Calculated density and mean nearest-neighbour distance for crystals of two elements

We calculated density and mean nearest-neighbour distance for 9 crystals of two elements with EAM, using LAMMPS, and put the results in the table below. The mean atomic mass follows directly from the chemical formula, so no calculation was needed for it.

```
crystal          density (g/cm³)  mean nearest-neighbour distance (Å)  mean atomic mass (u)
Al5Ni2 (I4/mmm)              4.5                                 2.56                    36
Al3Pt (P4/mmm)               7.3                                 2.78                    69
Fe4Ni (C2/m)                 8.3                                 2.41                    56
Cu4Mo (I4/m)                 9.2                                 2.45                    70
CoPd (P3m1)                 10.4                                 2.58                    83
TiTa (P4/nmm)               10.6                                 2.84                   114
AgPb3 (Fm-3m)               11.2                                 3.27                   182
AgAu5 (C2/m)                17.9                                 2.86                   182
CuPt3 (P-6m2)               19.2                                 2.63                   162
```

In most cases, a crystal with a larger mean nearest-neighbour distance also has a higher mean atomic mass. Al3Pt and CoPd don't follow the trend. The mean nearest-neighbour distance of Al3Pt is 2.78 Å, that of CoPd 2.58 Å, yet Al3Pt has the lower mean atomic mass: 69 u against 83 u. The mean nearest-neighbour distance of TiTa is 2.84 Å, that of AgAu5 is 2.86 Å, so hardly any difference. Their mean atomic mass, though, is 114 u versus 182 u.